# Density and volume per atom across a set of crystals of space group Cmmm that contain selenium

In the following table, 10 crystals of space group Cmmm that contain selenium are compared by their density and volume per atom. These values come from calculations with PBEsol in CP2K 2026.2. The mean atomic mass does not come from the calculations, since it is fixed by the chemical formula.

| crystal | density (g/cm³) | volume per atom (Å³) | mean atomic mass (u) |
|---|---|---|---|
| NbPSe4 | 5.312 | 22.91 | 73.29 |
| HfMoSe4 | 7.025 | 23.26 | 98.39 |
| Ge3SnSe4 | 5.756 | 23.53 | 81.56 |
| NbAsSe4 | 5.468 | 24.48 | 80.62 |
| ZrHfSe4 | 6.262 | 25.88 | 97.60 |
| HfSnSe4 | 6.290 | 26.98 | 102.18 |
| Hf3PbSe8 | 6.961 | 27.32 | 114.54 |
| Ta2Se5 | 6.448 | 27.84 | 108.11 |
| NbBiSe4 | 6.058 | 28.22 | 102.96 |
| Sn3PbSe8 | 5.566 | 29.71 | 99.59 |

Among these crystals, the volume per atom is largest for Sn3PbSe8 (29.71 Å³) and smallest for NbPSe4 (22.91 Å³). There is a general tendency for the volume per atom and the mean atomic mass to rise together, so a larger volume per atom usually comes with a higher mean atomic mass. Sn3PbSe8 and Hf3PbSe8 go against this tendency. Sn3PbSe8 has the larger volume per atom of the two (29.71 Å³ against 27.32 Å³), but its mean atomic mass (99.59 u) is lower than that of Hf3PbSe8 (114.54 u).